**Crystals that contain ruthenium: heat capacity at 300 K, elastic constant C13, basal-plane thermal expansion coefficient at 300 K and elastic constant C33**

Each row of the table belongs to one of 8 crystals that contain ruthenium and gives heat capacity at 300 K, elastic constant C13, basal-plane thermal expansion coefficient at 300 K and elastic constant C33, calculated with PBEsol in Quantum ESPRESSO.

| crystal | isobaric heat capacity at 300 K (J/(K·mol of atoms)) | C13 (GPa) | basal-plane thermal expansion coefficient at 300 K (×10⁻⁶/K) | C33 (GPa) |
|---|---|---|---|---|
| Al2NiRu (P4/mmm) | 22.60 | 128 | 9 | 338 |
| CuRu2 (CdI2 type) | 24.59 | 131 | 8 | 439 |
| NbAlRu2 (P4/mmm) | 23.16 | 155 | 6 | 427 |
| PtRu2 (CdI2 type) | 24.61 | 159 | 8 | 587 |
| IrRu2 (CdI2 type) | 24.53 | 164 | 7 | 747 |
| CoRuSi2 (P4/mmm) | 23.04 | 166 | 15 | 443 |
| IrRu (WC type) | 24.31 | 213 | 5 | 721 |
| IrRu (P4/mmm) | 24.55 | 244 | 6 | 616 |

Of the crystals in the table, IrRu (P4/mmm) has the highest elastic constant C13, 244 GPa, and Al2NiRu the lowest elastic constant C13, 128 GPa. A tendency is clear: where the elastic constant C13 is higher, the elastic constant C33 is mostly higher too. Compare IrRu (P4/mmm) with IrRu2: IrRu (P4/mmm) has the higher elastic constant C13, 244 GPa against 164 GPa, and still its elastic constant C33 (616 GPa) is lower than that of IrRu2 (747 GPa). A mean elastic constant C13 of 207 GPa belongs to the 3 crystals that contain iridium. For the remaining crystals it is 148 GPa. The elastic constant C13 hardly separates IrRu2 (164 GPa) from CoRuSi2 (166 GPa). Their elastic constant C33, however, does: 747 GPa for IrRu2 and 443 GPa for CoRuSi2.